## A computational survey of mean nearest-neighbour distance and minimum optical phonon frequency in crystals that contain indium

The table gives the mean nearest-neighbour distance and minimum optical phonon frequency of 13 crystals that contain indium, all of which I computed at the PBEsol level using VASP.

```
crystal	mean nearest-neighbour distance (Å)	min. optical phonon at Γ (cm⁻¹)
In2Ge2O7 (C2/m)	1.823	-55.0
InAu2Sb (Pmmn)	2.790	29.1
Sc2InCuO4 (P-6m2)	2.017	44.1
BaIn3 (Cu3Au type)	3.473	44.8
MgIn2Te4 (I-4)	2.805	47.4
Al2InBP4 (P3m1)	2.249	49.3
Lu3InP (Pm-3m)	2.725	55.5
GaInCdO4 (R3m)	2.040	64.5
InAu3 (Fm-3m)	2.859	81.2
SrMg2AlIn (I4mm)	2.916	91.5
In2Ni (antifluorite)	2.654	140.6
InNiSn (half-Heusler)	2.659	141.4
Al2GaInN4 (I-42m)	1.944	173.3
```

I find the largest mean nearest-neighbour distance for BaIn3 and the smallest for In2Ge2O7, at 3.473 Å and 1.823 Å respectively. In these data, knowing the mean nearest-neighbour distance of a crystal says little about its minimum optical phonon frequency. Negative entries in the table denote imaginary phonon frequencies, and where I find one, the structure is not stable in this form.